The table lists mean nearest-neighbour distance, basal-plane lattice thermal conductivity at 300 K, maximum zone-centre phonon frequency without LO shift and minimum optical phonon frequency for 11 crystals of space group R-3m, all calculated with PET-OMat-S in UPET.

| crystal | mean nearest-neighbour distance (Å) | basal-plane lattice thermal conductivity at 300 K (W/(m K)) | max. phonon at Γ, no LO shift (cm⁻¹) | min. optical phonon at Γ (cm⁻¹) |
|---|---|---|---|---|
| AlCuO2 | 1.891 | 41.35 | 729 | 146.20 |
| NaCoO2 | 2.048 | 34.15 | 569 | 182.10 |
| MgGeN2 | 2.097 | 17.94 | 670 | 204.11 |
| GaAlN2 | 2.069 | 13.69 | 660 | 182.36 |
| Al2CO | 1.969 | 12.09 | 735 | 144.13 |
| ScAl2GaN4 | 2.097 | 9.90 | 735 | 117.20 |
| KYO2 | 2.442 | 8.98 | 460 | 99.36 |
| InAlN2 | 2.155 | 8.77 | 584 | 175.10 |
| Mg3Zn2O5 | 2.134 | 8.07 | 638 | 87.39 |
| Mg2ZnCdO4 | 2.177 | 6.46 | 596 | 85.33 |
| Y2ScAlN4 | 2.277 | 5.00 | 624 | 97.85 |

In most cases, the mean nearest-neighbour distance is smaller where the basal-plane lattice thermal conductivity at 300 K is higher. MgGeN2 runs against this: its basal-plane lattice thermal conductivity at 300 K is higher than that of Al2CO (17.94 W/(m K) against 12.09 W/(m K)), yet its mean nearest-neighbour distance, 2.097 Å, is larger than the 1.969 Å of Al2CO. The basal-plane lattice thermal conductivity at 300 K is highest for AlCuO2 (41.35 W/(m K)) and lowest for Y2ScAlN4 (5.00 W/(m K)).